**Volume per atom and density of crystals of space group P4/mmm**

This table summarises the volume per atom and density of 10 crystals of space group P4/mmm. The values are not measured but were calculated with LDA in Quantum ESPRESSO. The column of mean atomic mass is obtained from the formula of each crystal rather than from the calculations.

| crystal | volume per atom (Å³) | mean atomic mass (u) | density (g/cm³) |
|---|---|---|---|
| AgPt | 15.31 | 151 | 16.4 |
| TaRu | 15.18 | 141 | 15.4 |
| TaNbSi2 | 16.23 | 83 | 8.4 |
| Al2Pt | 17.00 | 83 | 8.1 |
| InAgO | 16.33 | 80 | 8.1 |
| Ba4SrSn5O15 | 13.53 | 59 | 7.2 |
| Zr2CN | 12.04 | 52 | 7.2 |
| BaSrNb2O6 | 12.96 | 51 | 6.5 |
| Al3NiCu2 | 12.02 | 44 | 6.1 |
| Ca2TiSnO6 | 11.86 | 34 | 4.8 |

The table shows a broad tendency for the mean atomic mass to follow the volume per atom: where the volume per atom is larger, the mean atomic mass is usually higher too. InAgO departs from this tendency. Its volume per atom is larger than that of TaRu (16.33 Å³ against 15.18 Å³), yet its mean atomic mass is lower (80 u against 141 u).

The comparison of Al2Pt with AgPt likewise departs from the trend. Here Al2Pt exhibits the larger volume per atom (17.00 Å³ versus 15.31 Å³), yet its mean atomic mass of 83 u is lower than the 151 u found for AgPt. The volume per atom ranges from 11.86 Å³ for Ca2TiSnO6 to 17.00 Å³ for Al2Pt.